Table of shear modulus, maximum zone-centre phonon frequency without LO shift, density and Debye temperature for crystals that contain tin

My calculations with PET-OMat-S in UPET gave the shear modulus, maximum zone-centre phonon frequency without LO shift, density and Debye temperature of the 9 crystals that contain tin shown in the table.

```
crystal,shear modulus (GPa),"max. phonon at Γ, no LO shift (cm⁻¹)",density (g/cm³),elastic Debye temperature (K)
InAuSn3 (Cc),11.23,130.4,8.483,131
GeSn4Te5 (R-3m),21.68,142.9,6.222,195
Hf2SiSnO8 (I-4m2),29.39,916.2,7.189,297
LiMgPdSn (F-43m),32.55,331.9,6.178,296
Hf3Sn3N8 (R3),36.57,765.1,7.612,294
Si5Sn (Imm2),48.77,489.8,3.181,457
CdSnN2 (P-4m2),51.03,541.2,6.697,364
WSnO5 (Cc),56.93,935.1,7.177,398
NiSnP2O8 (C2/m),59.46,1170.1,4.353,536
```

Of all the crystals in the table, NiSnP2O8 has the highest maximum zone-centre phonon frequency without LO shift (1170.1 cm⁻¹) and InAuSn3 the lowest (130.4 cm⁻¹). When I compared the shear modulus with the maximum zone-centre phonon frequency without LO shift, a higher shear modulus was most of the time linked to a higher maximum zone-centre phonon frequency without LO shift. For Si5Sn and Hf2SiSnO8, the relation is reversed. The shear modulus of Si5Sn is higher (48.77 GPa against 29.39 GPa), but its maximum zone-centre phonon frequency without LO shift is lower (489.8 cm⁻¹ against 916.2 cm⁻¹). The 3 crystals that contain oxygen have a mean maximum zone-centre phonon frequency without LO shift of 1007.1 cm⁻¹, while the others have a mean of 400.2 cm⁻¹.